# Crystals of three elements: transverse speed of sound, density and elastic constant C44

Each row gives one of 15 crystals of three elements, with the transverse speed of sound, density and elastic constant C44 calculated with rigid-ion Morse in LAMMPS.

| crystal | structure | transverse speed of sound (km/s) | density (g/cm³) | C44 (GPa) |
|---|---|---|---|---|
| Ba4SrO5 | I4/m | 2.3 | 5.940 | 19 |
| Ba4CaO5 | I4/m | 2.4 | 5.766 | 20 |
| Mg2Zn5O7 | R3m | 2.7 | 4.907 | 31 |
| SnSiO4 | F-43m | 3.0 | 2.589 | 37 |
| Sr4ZrO6 | R-3c | 2.6 | 4.992 | 42 |
| Ca4ZnO5 | I4/m | 4.2 | 3.971 | 52 |
| Ca3ZnO4 | Pm-3m | 4.2 | 4.045 | 53 |
| BaSr2O3 | P-3m1 | 2.6 | 5.486 | 53 |
| Mg3SiO5 | P4/nmm | 4.8 | 3.119 | 93 |
| Zn2Ni3O5 | R-3m | 4.0 | 7.030 | 112 |
| ZrMnO3 | R3c | 4.2 | 5.218 | 118 |
| CaTiO3 | cubic perovskite | 5.1 | 3.962 | 122 |
| SrTiO3 | P4/mbm | 4.4 | 5.048 | 126 |
| ZrTiO4 | R-3m | 4.3 | 5.341 | 226 |
| Zr4GeO10 | R-3m | 4.7 | 6.219 | 231 |

The transverse speed of sound ranges from 2.3 km/s for Ba4SrO5 to 5.1 km/s for CaTiO3. As a rule, the elastic constant C44 is higher where the transverse speed of sound is higher, with some exceptions. Mg3SiO5 has a higher transverse speed of sound than ZrTiO4 (4.8 km/s against 4.3 km/s). Its elastic constant C44, at 93 GPa, is nevertheless lower than the 226 GPa of ZrTiO4.